### Calculated substitution energy and change in volume per atom of carbon-doped crystals

For 13 carbon-doped crystals, we calculated the substitution energy and change in volume per atom with PBEsol, using Quantum ESPRESSO 7.5, and collect the results in the following table.

```
crystal     crystal structure                                                               defect  substitution energy (eV)  change in volume (%)
Ga2AsN                    R3m                                            C-doped, cell of 28 atoms                     1.135                 -0.64
W2MoN3                  P-6m2                                            C-doped, cell of 24 atoms                    -0.262                  0.14
ZrN                 NiAs type  C-doped, +0.8% biaxial strain in the (0001) plane, cell of 36 atoms                     2.193                  0.15
NbN                   WC type                                            C-doped, cell of 36 atoms                     1.940                  0.22
InN               zinc blende                                            C-doped, cell of 32 atoms                     3.159                  0.45
ZrHf3N4                 Pm-3m                                            C-doped, cell of 32 atoms                     1.373                  0.49
ZrHfN2                   Pmma                                            C-doped, cell of 32 atoms                     2.114                  0.49
Zr4HfN5                  Immm                                            C-doped, cell of 30 atoms                     1.800                  0.55
Zr5HfN6                  Pmmm                                            C-doped, cell of 24 atoms                     1.781                  0.69
Sc3AlN4                  Cmmm                                            C-doped, cell of 32 atoms                     4.202                  0.71
ZrSi2Ge3N8               R-3m                                            C-doped, cell of 28 atoms                     3.450                  0.77
GaAl3N4                 P-43m                                            C-doped, cell of 32 atoms                     4.838                  1.09
Ge3Sn3N8                  P-6                                            C-doped, cell of 28 atoms                     2.822                  1.22
```

Looking down the table, one sees that the substitution energy mostly follows the change in volume per atom: crystals with a larger change in volume per atom usually have a higher substitution energy. C-doped Zr5HfN6 is an exception to this trend: its change in volume per atom is larger than that of C-doped ZrN (0.69 % against 0.15 %), yet its substitution energy is lower (1.781 eV against 2.193 eV).

C-doped Zr4HfN5 and C-doped InN are likewise an exception, since C-doped Zr4HfN5 has the larger change in volume per atom, 0.55 % compared with 0.45 %, but a substitution energy that is lower: 1.800 eV compared with 3.159 eV. Of all entries, C-doped Ge3Sn3N8 shows the largest change in volume per atom, at 1.22 %, while C-doped Ga2AsN shows the smallest change in volume per atom, at -0.64 %.